### Young's modulus, elastic constant C12 and minimum optical phonon frequency in a set of crystals that contain sodium

The table below lists the Young's modulus, elastic constant C12 and minimum optical phonon frequency of 9 crystals that contain sodium, all calculated with PET-OMAD-S in UPET.

| crystal | Young's modulus (GPa) | C12 (GPa) | min. optical phonon at Γ (cm⁻¹) |
|---|---|---|---|
| NaMgAs (P4/nmm) | 46.93 | 8.3 | 85.5 |
| Na2LiInP2 (P-4m2) | 60.92 | 11.0 | 94.3 |
| NaSrSb (half-Heusler) | 26.79 | 14.5 | 125.2 |
| Na3As (P6_3/mmc) | 34.60 | 17.5 | 59.9 |
| Na3Sb (Fm-3m) | 27.89 | 19.8 | 84.8 |
| Na2CdPb (F-43m) | 27.95 | 23.0 | 75.3 |
| NaInS2 (I-42d) | 20.75 | 28.0 | 75.7 |
| NaHg2 (P6/mmm) | 31.75 | 33.9 | 34.6 |
| NaAg2 (cubic Laves) | 61.90 | 43.9 | 54.0 |

When we compare the elastic constant C12 with the minimum optical phonon frequency, we see that a higher elastic constant C12 usually comes with a lower minimum optical phonon frequency. NaSrSb and NaMgAs depart from this pattern. The elastic constant C12 is higher for NaSrSb (14.5 GPa) than for NaMgAs (8.3 GPa), yet the minimum optical phonon frequency of NaSrSb, at 125.2 cm⁻¹, is higher than the 85.5 cm⁻¹ found for NaMgAs. NaInS2 compared with Na3As does not follow the tendency either. With 28.0 GPa against 17.5 GPa, NaInS2 has the higher elastic constant C12, yet NaInS2 has a minimum optical phonon frequency of 75.7 cm⁻¹, which is higher than the 59.9 cm⁻¹ we got for Na3As. Of all the crystals in the table, NaSrSb has the highest minimum optical phonon frequency (125.2 cm⁻¹) and NaHg2 the lowest (34.6 cm⁻¹).